Crystals that contain boron: mean nearest-neighbour distance, formation energy and density

The table lists 11 crystals that contain boron with their mean nearest-neighbour distance, formation energy and density. All values come from PBEsol calculations run in VASP 6.6.1.

```
crystal       structure  mean nearest-neighbour distance (Å)  formation energy (eV/atom)  density (g/cm³)
AlB5N6             P3m1                                 1.58                      -1.170             3.46
LuAlB4             Cmmm                                 1.95                      -0.520             7.03
FeCoNi2B4            Pm                                 1.94                      -0.410             7.43
MnCrB4             Pmmm                                 1.89                      -0.343             5.65
BC2N             P222_1                                 1.55                      -0.257             3.48
AlGa4B3As4N4       P3m1                                 1.85                      -0.236             5.27
Al8BC5             R-3m                                 1.99                      -0.058             2.88
Cr6SiSnB            P-6                                 2.27                      -0.057             7.33
AlIn2B2P5           R3m                                 2.17                       0.022             3.88
B7Sb4P3             R3m                                 2.07                       0.182             5.13
Al2B2Sb3P          Fmm2                                 2.23                       0.200             4.64
```

In the table, Cr6SiSnB has the largest mean nearest-neighbour distance. That value is 2.27 Å. At the other end sits BC2N, with 1.55 Å. Now compare the mean nearest-neighbour distance with the formation energy. Crystals whose mean nearest-neighbour distance is larger mostly have a higher formation energy too. This is a tendency, not a strict rule. Compare LuAlB4 with BC2N. The mean nearest-neighbour distance is 1.95 Å for LuAlB4 and 1.55 Å for BC2N. The formation energy is -0.520 eV/atom for LuAlB4 and -0.257 eV/atom for BC2N. So here the trend breaks, since the formation energy of LuAlB4 is lower.